For this screening we calculated the maximum atomic spin moments of 12 crystals that contain oxygen using AM05 as implemented in SIESTA, and the results are collected in the table. The geometries used here come from an earlier relaxation with PBE. Mean atomic masses are included for reference. They come from the formulas, not from the calculations.

| crystal | structure | max. spin moment of an atom (μB) | mean atomic mass (u) |
|---|---|---|---|
| LaTiRuSnO6 | F-43m | 0.505 | 50.3 |
| MgCoO3 | R-3 | 0.737 | 26.2 |
| V2O3 | Ia-3 | 1.972 | 30.0 |
| BeCo2O3 | Imm2 | 2.137 | 29.1 |
| Co7AgO8 | R-3m | 2.369 | 40.5 |
| NaCrO2 | C2/m | 2.725 | 26.7 |
| GeFe2O4 | spinel | 3.599 | 35.5 |
| SrFeRuPbO6 | F-43m | 3.670 | 54.8 |
| FeNiO2 | P3m1 | 3.674 | 36.6 |
| NaFeO2 | C2/m | 3.781 | 27.7 |
| MnNiO2 | P3m1 | 4.295 | 36.4 |
| V2MnFeO7 | C2 | 4.324 | 29.5 |

The largest maximum atomic spin moment belongs to V2MnFeO7 and the smallest maximum atomic spin moment to LaTiRuSnO6, with 4.324 μB and 0.505 μB respectively. In this table, the mean atomic mass and the maximum atomic spin moment show no clear relation to each other. A nearly equal mean atomic mass, 29.1 u for BeCo2O3 and 29.5 u for V2MnFeO7, does not mean a similar maximum atomic spin moment: here it is 2.137 μB against 4.324 μB.